# Point defects in crystals that contain oxygen: calculated substitution energy and distance to the site's neighbours

The table lists the substitution energy and distance to the site's neighbours of 16 point defects in crystals that contain oxygen, calculated with PBE in VASP 6.6.1.

| crystal | crystal structure | defect | substitution energy (eV) | mean distance to neighbours (Å) |
|---|---|---|---|---|
| ZrNbO4 | P-4m2 | Y-doped, cell of 24 atoms | −1.49 | 2.244 |
| Na3InO2 | Pmmm | Pb-doped, cell of 24 atoms | −0.01 | 2.443 |
| MgZnO2 | Pmn2_1 | Mn-doped, cell of 32 atoms | 0.24 | 2.053 |
| HfO2 | P4_2/nmc | Zr-doped, cell of 24 atoms | 0.28 | 2.081 |
| Zn2CdO3 | P3m1 | Fe-doped, cell of 36 atoms | 0.65 | 1.949 |
| MgZn2CdO4 | Cm | Fe-doped, cell of 32 atoms | 1.07 | 1.986 |
| Cu3AuSO | R3m | Br-doped, cell of 24 atoms | 1.21 | 2.546 |
| Ba2TiSnO6 | Fm-3m | In-doped, cell of 40 atoms | 1.83 | 2.179 |
| TiSnPb2O6 | P4mm | Bi-doped, cell of 40 atoms | 2.25 | 2.202 |
| Cu2O | Pn-3m | N-doped, cell of 24 atoms | 2.48 | 1.818 |
| AlGaIn2O6 | P-6m2 | Sn-doped, cell of 40 atoms | 4.59 | 2.065 |
| LaYAl2O6 | R32 | Ba-doped, cell of 40 atoms | 4.82 | 2.561 |
| Ca3SnO | Pm-3m | P-doped, cell of 35 atoms | 4.91 | 2.630 |
| AlGaO3 | R32 | Sn-doped, cell of 40 atoms | 6.10 | 2.175 |
| Al2O3 | R3m | Ge-doped, cell of 35 atoms | 6.43 | 1.952 |
| TaNO | P2_1/c | Ge-doped, cell of 24 atoms | 7.22 | 2.336 |

The largest distance to the site's neighbours in the table belongs to P-doped Ca3SnO (2.630 Å), the smallest to N-doped Cu2O (1.818 Å). No clear tendency links the distance to the site's neighbours of these crystals to their substitution energy. All defects are neutral. Their energies are given for atoms exchanged with the pure elements.